The formation energy, volume per atom and density shown here for 13 crystals that contain gallium were obtained by calculation, with PET-OMAD-S as the method and UPET 0.3.1 as the program. The mean atomic mass comes straight from the formula and is not an outcome of the calculations.

```
crystal,structure,formation energy (eV/atom),volume per atom (Å³),mean atomic mass (u),density (g/cm³)
GaAuTe2,R-3m,-0.12,23.590,130,9.18
GaInSb2,C2/m,0.01,24.716,107,7.19
GaInSbAs,C2/m,0.02,22.500,95,7.03
GaIn3Sb3N,Pmm2,0.11,27.221,99,6.05
GaIn3P4,I422,0.24,19.353,67,5.77
ScGaN2,C2/m,-1.09,10.361,36,5.72
Al2GaInTe4,I222,-0.21,27.353,94,5.68
GaBN2,P-4m2,-0.67,8.359,27,5.39
Al2Ga5In3Sb10,Pm,-0.10,30.369,98,5.37
GaAuSnS4,I-4,-0.38,22.920,73,5.32
Sc2GaN3,P-3m1,-1.44,10.555,34,5.29
Al4Ga2Sb5N,P3m1,0.02,25.912,73,4.65
GaAlP2,P-4m2,-0.48,20.294,40,3.25
```

The largest volume per atom in the table belongs to Al2Ga5In3Sb10, at 30.369 Å³, and the smallest to GaBN2, at 8.359 Å³. If we compare the mean atomic mass with the volume per atom, we find that the two rise together for the most part. The tendency does not always hold. For GaAuTe2 the mean atomic mass is 130 u, for Al2GaInTe4 it is 94 u. The volume per atom of GaAuTe2 is 23.590 Å³, which is smaller than the 27.353 Å³ of Al2GaInTe4. Grouping by whether they contain antimony, we find a mean volume per atom of 26.144 Å³ for the 5 that do and 17.848 Å³ for those that do not.